**Computed distance to the site's neighbours and change in volume per atom of point defects in crystals that contain silicon**

This table lists distance to the site's neighbours and change in volume per atom for 9 point defects in crystals that contain silicon. All values were calculated with MACE-MPA-0 in MACE 0.3.16.

| crystal | crystal structure | defect | mean distance to neighbours (Å) | change in volume (%) |
|---|---|---|---|---|
| Hf3Si3N8 | R3 | Se-doped, cell of 28 atoms | 2.4525 | 11.1 |
| Ti2WMoSi4 | Pmm2 | 6.25% Ge, +1.5% biaxial strain in the (001) plane | 2.8370 | 2.3 |
| SiGe | P2_1/m | 25% Ga, −1.2% biaxial strain in the (001) plane | 2.4225 | 1.4 |
| TiNiSi2 | Pmmm | 25% Ta, +1.5% biaxial strain in the (010) plane | 2.6677 | 1.2 |
| Si11Sn | P3m1 | Sb-doped, cell of 48 atoms | 2.5915 | 1.1 |
| ZnSiN2 | R-3m | Ga-doped, cell of 28 atoms | 2.1909 | -0.2 |
| WMoSi4 | P4/mmm | V-doped, cell of 24 atoms | 2.5966 | -0.4 |
| FeSi | P2_13 | 12.5% P | 2.5177 | -1.7 |
| SiPbB2O6 | R-3 | In-doped, cell of 40 atoms | 2.4679 | -2.4 |

The change in volume per atom ranges from -2.4 % for In-doped SiPbB2O6 to 11.1 % for Se-doped Hf3Si3N8. Sorting by change in volume per atom gives no clear order in distance to the site's neighbours.